Transverse speed of sound, mean nearest-neighbour distance and maximum zone-centre phonon frequency without LO shift of crystals of four elements

MACE 0.3.16 calculations at the MACE-MPA-0 level gave the transverse speed of sound, mean nearest-neighbour distance and maximum zone-centre phonon frequency without LO shift of 10 crystals of four elements shown in the table.

| crystal | structure | transverse speed of sound (km/s) | mean nearest-neighbour distance (Å) | max. phonon at Γ, no LO shift (cm⁻¹) |
|---|---|---|---|---|
| TaVBe2B2 | P-6m2 | 5.55 | 2.039 | 859.9 |
| Zr2VCN2 | Imm2 | 4.34 | 2.201 | 549.8 |
| Li6BrClO2 | P4/mmm | 3.97 | 2.133 | 533.0 |
| Al3CuP2Se2 | P-4m2 | 3.03 | 2.395 | 423.6 |
| Y2ZrSiO7 | Cm | 3.03 | 1.875 | 891.4 |
| La2TaNbO8 | C2 | 2.59 | 1.998 | 763.7 |
| Ba2RuBiO6 | Fm-3m | 2.59 | 2.233 | 630.9 |
| Li2VBiO6 | R3 | 2.43 | 1.946 | 713.0 |
| YSc2Al2Sb5 | R3m | 2.29 | 2.905 | 206.2 |
| Ti3Ta2WSi2 | Pm | 2.22 | 2.614 | 326.0 |

For most crystals in the table, a higher maximum zone-centre phonon frequency without LO shift corresponds to a smaller mean nearest-neighbour distance. The trend is broken by TaVBe2B2 and Li2VBiO6. With 859.9 cm⁻¹, TaVBe2B2 has a higher maximum zone-centre phonon frequency without LO shift than Li2VBiO6 with 713.0 cm⁻¹, but the mean nearest-neighbour distance of TaVBe2B2 (2.039 Å) is larger than that of Li2VBiO6 (1.946 Å). The maximum zone-centre phonon frequency without LO shift ranges from 206.2 cm⁻¹ for YSc2Al2Sb5 to 891.4 cm⁻¹ for Y2ZrSiO7. The 5 crystals that contain oxygen have a mean maximum zone-centre phonon frequency without LO shift of 706.4 cm⁻¹. For the others, the mean is 473.1 cm⁻¹.